## Table of net spin moment per atom and band gap for single layers

Calculations with HSE06, performed in VASP, provide the net spin moment per atom and band gap of the 6 single layers tabulated below. Structural relaxation had been performed separately, with rev-vdW-DF2, before the values reported here were computed.

| crystal | net moment per atom (μB) | band gap (eV) |
|---|---|---|
| HfVSe4 | 0.21 | 0.00 |
| CrPt3Se8 | 0.20 | 0.00 |
| MnCdCl4 | 0.83 | 4.59 |
| Ni2SbPS6 | 0.20 | 0.00 |
| CrSBr | 1.00 | 1.94 |
| VTe2 | 0.33 | 0.64 |

Crystals with a larger net spin moment per atom tend to have a larger band gap as well, although the relation is not strict. The trend does not hold for all pairs. The net spin moment per atom of CrSBr is larger than that of MnCdCl4 (1.00 μB against 0.83 μB), but its band gap is smaller (1.94 eV against 4.59 eV).